Below are the formation energy, maximum atomic spin moment and volume per atom of 13 crystals of space group Pmma, all computed with PBE using VASP.

```
crystal	formation energy (eV/atom)	max. spin moment of an atom (μB)	volume per atom (Å³)
Mn7Zn5B3	-0.067	2.68	11.40
Ga2FeCo2	-0.133	2.49	13.20
Y2Fe3SiGe	-0.469	2.17	17.50
LaCrAl4	-0.264	2.14	19.33
CoPd5Bi2	-0.099	1.79	17.41
LaIn4Fe	-0.196	1.43	23.52
Co7Hg5C3	0.437	0.87	13.20
Zn3Ni2Rh7C3	0.110	0.55	12.13
Ta3Co2RuSi3	-0.458	0.51	14.12
NiPd2Sb	-0.256	0.00	15.51
LaGa4Co	-0.492	0.00	18.31
V3Fe2Ir	-0.233	0.00	12.51
NbNiC	0.020	0.00	10.90
```

The volume per atom ranges from 10.90 Å³ for NbNiC to 23.52 Å³ for LaIn4Fe. In most cases, a crystal with a larger volume per atom has a lower formation energy. Not all crystals follow this. LaIn4Fe has a larger volume per atom than Ta3Co2RuSi3 (23.52 Å³ against 14.12 Å³) but a higher formation energy (-0.196 eV/atom against -0.458 eV/atom). The 3 crystals that contain lanthanum have a mean volume per atom of 20.39 Å³, the others one of 13.79 Å³.